# Density of states near the Fermi level and surface energy of selected films with (11-20) faces that contain oxygen

The density of states near the Fermi level and surface energy of 11 films with (11-20) faces that contain oxygen were calculated with PBE, using Quantum ESPRESSO, and are collected in the table.

```
crystal         crystal structure   film  DOS within 0.2 eV of the Fermi level (states/eV per atom)  surface energy (J/m²)
BaZrO2(11-20)                 R3m  7.5 Å                                                      0.658                    0.1
CoPdSeO(11-20)                R3m  7.9 Å                                                      0.718                    0.4
CoPtSeO(11-20)                R3m  7.9 Å                                                      0.622                    0.5
Tl2CO(11-20)                 P3m1  5.8 Å                                                      0.324                    0.6
NaFeO2(11-20)                R-3m  4.6 Å                                                      0.393                    0.7
MgPtO2(11-20)                R-3m  8.9 Å                                                      1.118                    0.9
In2CO(11-20)                 P3m1  5.5 Å                                                      0.345                    0.9
NaTiO2(11-20)                R-3m  9.0 Å                                                      0.320                    1.0
CoPdO2(11-20)                R-3m  7.2 Å                                                      0.542                    1.5
Ti2O(11-20)             CdI2 type  7.4 Å                                                      0.907                    2.1
Nb2CO(11-20)                P-6m2  7.5 Å                                                      0.641                    2.5
```

MgPtO2(11-20) has the highest density of states near the Fermi level in the table (1.118 states/eV per atom) and NaTiO2(11-20) the lowest (0.320 states/eV per atom). No clear link between the surface energy and the density of states near the Fermi level can be seen here. The 3 crystals that contain carbon have a mean density of states near the Fermi level of 0.437 states/eV per atom. The others average 0.660 states/eV per atom.